The following table gives the band gap and lattice thermal conductivity at 300 K of 7 crystals that contain fluorine, as calculated in VASP 6.6.1 with r2SCAN. The mean atomic mass in the table is not a result of the calculations. It follows directly from the formula.

<table>
<tr><th>crystal</th><th>structure</th><th>band gap (eV)</th><th>lattice thermal conductivity at 300 K (W/(m K))</th><th>mean atomic mass (u)</th></tr>
<tr><td>KMgF3</td><td>cubic perovskite</td><td>8.34</td><td>8</td><td>24.08</td></tr>
<tr><td>CaF2</td><td>fluorite</td><td>7.98</td><td>12</td><td>26.02</td></tr>
<tr><td>K3TeF</td><td>Pm-3m</td><td>3.12</td><td>1</td><td>52.78</td></tr>
<tr><td>Na3TeF</td><td>Pm-3m</td><td>3.09</td><td>2</td><td>43.11</td></tr>
<tr><td>CaHgF4</td><td>P4/mmm</td><td>3.00</td><td>3</td><td>52.78</td></tr>
<tr><td>Rb3TeF</td><td>Pm-3m</td><td>2.79</td><td>1</td><td>80.60</td></tr>
<tr><td>CaHgF4</td><td>P4/nmm</td><td>2.59</td><td>3</td><td>52.78</td></tr>
</table>

In most cases, a higher mean atomic mass goes together with a lower lattice thermal conductivity at 300 K. Compare CaHgF4 (P4/mmm) and Na3TeF: the mean atomic mass is higher for CaHgF4 (P4/mmm) (52.78 u as opposed to 43.11 u), yet the lattice thermal conductivity at 300 K of CaHgF4 (P4/mmm) is higher, at 3 W/(m K) against 2 W/(m K). The mean lattice thermal conductivity at 300 K is 1 W/(m K) for the 3 crystals that contain tellurium, and 6 W/(m K) for all the others.